## Electron affinity and minimum direct gap of sheets that contain selenium

The table below lists the electron affinity and minimum direct gap of 15 sheets that contain selenium, all calculated with rev-vdW-DF2 in VASP 6.6.1.

\begin{tabular}{lrrr}
\hline
crystal & form & electron affinity (eV) & minimum direct gap (eV) \\
\hline
BiSb3Te3Se3 & 2 layers & 4.91 & 0.36 \\
ZrHf2Se6 & 2 layers & 5.29 & 0.49 \\
SnAsSe3 & 2 layers & 4.90 & 0.58 \\
ZrSn2Se6 & 2 layers & 5.84 & 0.59 \\
Hf4Se3S5 & 2 layers & 5.30 & 0.77 \\
Sb2Se3 & single layer & 4.60 & 0.86 \\
PbSe & 4 layers & 3.74 & 0.90 \\
Sb6Te7Se2 & single layer & 4.60 & 0.91 \\
PtSnP2Se6 & single layer & 4.62 & 0.98 \\
Pt2SnSe4S2 & 2 layers & 4.75 & 1.14 \\
Hf3Se5S & 2 layers & 5.24 & 1.31 \\
Mg2Al2Se5 & single layer & 3.79 & 1.32 \\
MoSe2 & turned 180°, Se over a hollow & 4.15 & 1.48 \\
WSe2 & turned 180°, Se over Se & 3.85 & 1.63 \\
PbSeO3 & 2 layers & 2.89 & 3.25 \\
\hline
\end{tabular}

- As a rule of thumb for this table, the minimum direct gap is smaller in crystals whose electron affinity is larger.
- The tendency does not hold everywhere. Compare Hf3Se5S and Sb2Se3: the electron affinity is 5.24 eV for Hf3Se5S and 4.60 eV for Sb2Se3, while the minimum direct gap is 1.31 eV for Hf3Se5S and 0.86 eV for Sb2Se3, so the minimum direct gap of Hf3Se5S is larger.
- Likewise, ZrSn2Se6 has a larger electron affinity than BiSb3Te3Se3 (5.84 eV and 4.91 eV, respectively), while its minimum direct gap is larger (0.59 eV against 0.36 eV).